This table holds calculated volume per atom and density for 11 crystals of space group Cmmm that contain tin. The calculations used PBE and were run in VASP. The mean atomic mass in the table is not a result of the calculations. It follows from the formula of each crystal.

```
crystal,volume per atom (Å³),density (g/cm³),mean atomic mass (u)
SnTe2,37.0,5.59,124.6
Si3SnO8,9.1,5.04,27.6
HfSnO4,12.7,7.90,60.2
GeSn3Se4,26.6,5.82,93.1
Si3Sn4,25.1,5.28,79.9
AgSn2SeI3,44.2,4.32,115.0
Mg3Sn2N2,24.6,3.26,48.3
GeSn5,26.6,6.94,111.0
PdSnS4,21.5,4.54,58.9
MgSn2N2,26.6,3.62,57.9
AlSn4,27.5,6.06,100.4
```

Of the crystals in the table, AgSn2SeI3 has the largest volume per atom, at 44.2 Å³, and Si3SnO8 has the smallest volume per atom, at 9.1 Å³. Where the mean atomic mass is higher, the volume per atom is mostly larger too. An exception to this is HfSnO4. Its mean atomic mass (60.2 u) is higher than that of Mg3Sn2N2 (48.3 u), yet its volume per atom (12.7 Å³) is smaller than the 24.6 Å³ of Mg3Sn2N2. Densities from PBE are usually slightly too low, because the volumes are slightly larger than measured.